Computed lattice parameter a and density of selected crystals of space group P3m1

Calculations with PBE+D3(BJ) in GPAW provided the lattice parameter a and density of the 8 crystals of space group P3m1 in the table.

```
crystal      a (Å)  density (g/cm³)
Pt4Te2Se3S3  3.584            9.341
W2Mo2Te3Se5  3.355            8.701
ReMoSe3S     3.239            8.092
PtGeSe2S2    3.591            6.747
ZrMoTeS3     3.319            5.592
Mo3SnSe2S6   3.291            5.535
HfTi4Se7S3   3.501            5.519
GaInSbP      4.232            5.171
```

Within this table, the lattice parameter a cannot be inferred from the density. The two show no clear trend. The 4 crystals that contain molybdenum have a mean lattice parameter a of 3.301 Å, compared with 3.727 Å for the others.